Calculated density and band gap of crystals of space group I-42m

For 8 crystals of space group I-42m, density and band gap were computed with VASP 6.6.1 at the r2SCAN level and are collected below.

| crystal | density (g/cm³) | band gap (eV) |
|---|---|---|
| Ag2HgSiTe4 | 6.28 | 0.189 |
| ScTi2AuO6 | 6.59 | 1.061 |
| TiCu2HgTe4 | 6.35 | 0.169 |
| Cu2HgSiTe4 | 6.42 | 0.294 |
| Au2HgSiTe4 | 7.60 | 0.000 |
| Ga3InAs4 | 5.37 | 0.612 |
| CaLi2GeO4 | 3.67 | 5.034 |
| Mg2ScCuS4 | 2.72 | 2.197 |

In general, band gap falls as density rises in this set. For ScTi2AuO6 and Ag2HgSiTe4, the trend is reversed: 6.59 g/cm³ against 6.28 g/cm³ in density, but 1.061 eV against 0.189 eV in band gap, so the band gap of ScTi2AuO6 is larger. Down the group in the series Cu2HgSiTe4 6.42 g/cm³, Ag2HgSiTe4 6.28 g/cm³, Au2HgSiTe4 7.60 g/cm³, density does not change in one direction throughout.